# The volume per atom and density of crystals of two elements

Calculations with PBE in the unnamed plane-wave code gave the volume per atom and density of 8 crystals of two elements. These values are collected in the table. The mean atomic mass comes from the formula alone. No calculation is needed for it.

| crystal | structure | mean atomic mass (u) | volume per atom (Å³) | density (g/cm³) |
|---|---|---|---|---|
| Mg2H3 | R-3c | 10 | 10.46 | 1.639 |
| ScCl3 | ReO3 type | 38 | 31.00 | 2.026 |
| Al3N | Aem2 | 24 | 14.81 | 2.662 |
| CdS | P4/nmm | 72 | 36.49 | 3.287 |
| Ga2O3 | P-6m2 | 37 | 15.32 | 4.063 |
| Cd2I3 | P4/mmm | 121 | 45.20 | 4.449 |
| Ga2P | F-43m | 57 | 20.61 | 4.577 |
| PbTe | CsCl type | 167 | 32.05 | 8.673 |

Where the volume per atom is larger, the mean atomic mass is mostly higher too. Check ScCl3 and Ga2P for yourself. ScCl3 has the larger volume per atom (31.00 Å³, against 20.61 Å³ for Ga2P), yet its mean atomic mass (38 u) is lower than that of Ga2P (57 u). Cd2I3 has the largest volume per atom in the table, at 45.20 Å³. Mg2H3 has the smallest, at 10.46 Å³. PBE usually places volumes a little above measurement. The densities end up a little too low.